### Calculated mean nearest-neighbour distance and surface energy of films that contain zinc

The values below are calculated with PET-OMat-S in UPET 0.3.1 and cover the mean nearest-neighbour distance and surface energy of 14 films that contain zinc.

| crystal | crystal structure | film | mean nearest-neighbour distance (Å) | surface energy (J/m²) |
|---|---|---|---|---|
| MgZnCdTe3(11-20) | P3m1 | 4.5 Å | 2.69 | 0.190 |
| ZnPd2(010) | Pnma | 6.3 Å | 2.57 | 1.295 |
| Zn6TeSe3S2(100) | C2 | 17.9 Å | 2.40 | 0.354 |
| Mg4ZnPd(100) | C2/m | 15.2 Å | 2.77 | 0.657 |
| CaZnNiP2(100) | I-4m2 | 7.7 Å | 2.42 | 0.702 |
| Mg2Zn3CdO6(10-10) | P31m | 5.0 Å | 1.94 | 1.102 |
| Zn2NiCu(110) | Pmmm | 8.3 Å | 2.53 | 1.219 |
| SrZnGaPt(11-20) | R3m | 8.7 Å | 2.68 | 0.731 |
| ZnNi(110) | P4/mmm | 11.5 Å | 2.49 | 1.589 |
| MgZnO2(010) | Cmmm | 3.9 Å | 1.93 | 2.960 |
| Zn4CdSe5(11-20) | R3m | 6.2 Å | 2.46 | 0.299 |
| MgZnHg3Te5(100) | Imm2 | 9.1 Å | 2.76 | 0.152 |
| ZnBeSe2(11-20) | P3m1 | 3.9 Å | 2.22 | 0.206 |
| Zn2TeS(11-20) | R3m | 4.0 Å | 2.36 | 0.145 |

The mean nearest-neighbour distance and the surface energy show no clear relation in this table. Averaged over the 4 crystals that contain tellurium, the surface energy is 0.210 J/m², compared with 1.076 J/m² for the rest.